For 6 crystals that contain nitrogen we calculated the densities with SevenNet-l3i5, using SevenNet. The results are collected in the table below. It should be borne in mind that the mean atomic mass is determined by the formula and not by the calculations.

\begin{tabular}{lrr}
\hline
crystal & mean atomic mass (u) & density (g/cm³) \\
\hline
Zn3Al2Si3N8 (Pm) & 27.9 & 4.368 \\
Al2PN (R3m) & 24.7 & 2.780 \\
ZrTi4N5 (Immm) & 35.3 & 5.765 \\
LiCuPbN2 (P-4m2) & 61.1 & 7.474 \\
Mn9AgIr2N3 (P-3m1) & 68.6 & 9.430 \\
ZrSi5N8 (Pm) & 24.6 & 3.462 \\
\hline
\end{tabular}

The highest density in the table is that of Mn9AgIr2N3 (9.430 g/cm³), and the lowest is that of Al2PN (2.780 g/cm³). The density and the mean atomic mass broadly increase together across the table.

ZrSi5N8 and Al2PN depart from this pattern: with 3.462 g/cm³ against 2.780 g/cm³, ZrSi5N8 has the higher density, yet its mean atomic mass of 24.6 u is lower than the 24.7 u found for Al2PN. The lower density of Al2PN compared with ZrSi5N8, despite its heavier atoms, is explained by its volume per atom: 14.8 Å³ as opposed to 11.8 Å³.